Calculated volume per atom and density for crystals of two elements

Listed below are 7 crystals of two elements together with their volume per atom and density, as obtained from calculations with LDA in VASP. The mean atomic mass is obtained from the formula of each compound and is therefore not an outcome of the calculations.

```
crystal             volume per atom (Å³)  mean atomic mass (u)  density (g/cm³)
NbTe (zinc blende)                  29.2                110.25              6.3
NbH (I4/mmm)                         9.7                 46.96              8.1
Ga3Se (Cu3Au type)                  19.4                 72.03              6.2
SnO2 (R-3m)                         12.1                 50.24              6.9
In3As (Fm-3m)                       22.9                104.85              7.6
Ni2H (CdI2 type)                     7.4                 39.46              8.9
ZnNi (CsCl type)                    11.1                 62.04              9.3
```

As a rule, though not without exceptions, a larger volume per atom is accompanied by a higher mean atomic mass. A counterexample is provided by SnO2 and ZnNi. The former has the larger volume per atom, 12.1 Å³ as opposed to 11.1 Å³, but the lower mean atomic mass, 50.24 u as opposed to 62.04 u. The crystals NbTe and Ni2H mark the two ends of the range in volume per atom, with 29.2 Å³ and 7.4 Å³, respectively.